Below are 12 films with (100) faces with their density of states near the Fermi level and work function, as calculated using GPAW with rSCAN. Before these calculations, all structures were relaxed using PBE.

| crystal | crystal structure | film | DOS within 0.2 eV of the Fermi level (states/eV per atom) | work function (eV) |
|---|---|---|---|---|
| Zn2Al5(100) | C2/m | 9.4 Å | 0.402 | 4.108 |
| TiNiSi2(100) | – | 8 Å, Ti at the surface | 0.425 | 4.432 |
| NbWSi4(100) | C2/m | 12.1 Å | 0.492 | 4.404 |
| PtGe(100) | Pnma | 8.7 Å | 0.412 | 4.964 |
| TaAl3(100) | I4/mmm | 9.7 Å | 0.408 | 4.489 |
| TiPdSi2(100) | Pmn2_1 | 7.8 Å | 0.504 | 4.701 |
| NiPdSiGe(100) | Pmn2_1 | 7.0 Å | 0.398 | 4.684 |
| Pt2SiGe(100) | Pmn2_1 | 9.1 Å | 0.382 | 4.964 |
| ZrNiGe2(100) | Pmn2_1 | 7.9 Å | 0.494 | 4.206 |
| HfTiNi2Si4(100) | – | 8 Å, Hf at the surface | 0.363 | 4.199 |
| Hf4InAg(100) | C2/m | 11.6 Å | 1.172 | 4.005 |
| ZrHf2TaSi4(100) | – | 11 Å, Ta at the surface | 0.403 | 4.225 |

Splitting the table, the 3 crystals that contain hafnium average 4.143 eV in work function, while the remaining ones average 4.550 eV. Across these crystals, work function shows no clear dependence on density of states near the Fermi level.